With PBEsol in Quantum ESPRESSO, the density and mean nearest-neighbour distance were calculated for 16 crystals of space group R-3m. The table collects the results. No calculation is needed for the mean atomic mass, which follows from the formula alone. Some of these crystals exist only on paper. The calculations do not tell whether all of them can be made.

```
crystal,mean atomic mass (u),density (g/cm³),mean nearest-neighbour distance (Å)
Ba2In2HgO6,72.8,6.4,2.12
TlBiSe2,142.8,8.3,3.01
Ta7Cu6,126.8,14.4,2.56
K2PbBi3,152.1,7.2,3.50
Ag4AsF,87.6,8.7,2.46
PdRu,103.7,12.4,2.69
ZrTa4C5,87.5,12.9,2.23
Y4Se3,84.6,5.7,2.82
Li4NF,10.1,1.7,1.99
ZrNb4N5,53.3,8.3,2.20
RbKInCuCl6,51.6,3.5,2.67
Co2Ni2Pd,68.3,9.9,2.45
ZrZnH6,20.3,5.1,1.87
Ba2SrNb2O8,52.0,5.2,2.00
ZrTi2WC4,52.4,8.2,2.18
TiNbS4,44.8,4.7,2.45
```

The largest mean nearest-neighbour distance in the table belongs to K2PbBi3, at 3.50 Å, and the smallest to ZrZnH6, at 1.87 Å. As a tendency, mean nearest-neighbour distance and mean atomic mass rise together. Entries with a larger mean nearest-neighbour distance generally show a higher mean atomic mass. For RbKInCuCl6 and Ba2In2HgO6 the tendency is reversed: mean nearest-neighbour distance 2.67 Å against 2.12 Å, mean atomic mass 51.6 u against 72.8 u, so RbKInCuCl6 has the larger mean nearest-neighbour distance but the lower mean atomic mass.